The table lists the gap between filled and empty levels and maximum atomic spin moment of 6 bismuth-doped crystals. All values were calculated with PBEsol in GPAW. For the structures, an earlier relaxation with PBE was used.

\begin{tabular}{lrrrr}
\hline
crystal & crystal structure & defect & gap between filled and empty levels (eV) & max. spin moment of an atom (μB) \\
\hline
MgF2 & Imma & Bi-doped, cell of 24 atoms & 0.93 & 0.323 \\
SiGeO4 & P2\_1/c & Bi-doped, cell of 48 atoms & 0.00 & 0.212 \\
MgTe & Cmc2\_1 & Bi-doped, +1.5\% biaxial strain in the (10-10) plane, cell of 32 atoms & 0.24 & 0.209 \\
ZrHfO4 & I-4m2 & Bi-doped, cell of 30 atoms & 0.19 & 0.174 \\
HfGeO4 & P6\_3mc & Bi-doped, cell of 36 atoms & 0.46 & 0.156 \\
Si2GeO6 & C2 & Bi-doped, cell of 36 atoms & 0.44 & 0.141 \\
\hline
\end{tabular}

At the top of the range in gap between filled and empty levels stands Bi-doped MgF2, with 0.93 eV. At the bottom stands Bi-doped SiGeO4, with 0.00 eV. No clear tendency links the gap between filled and empty levels to the maximum atomic spin moment in these data.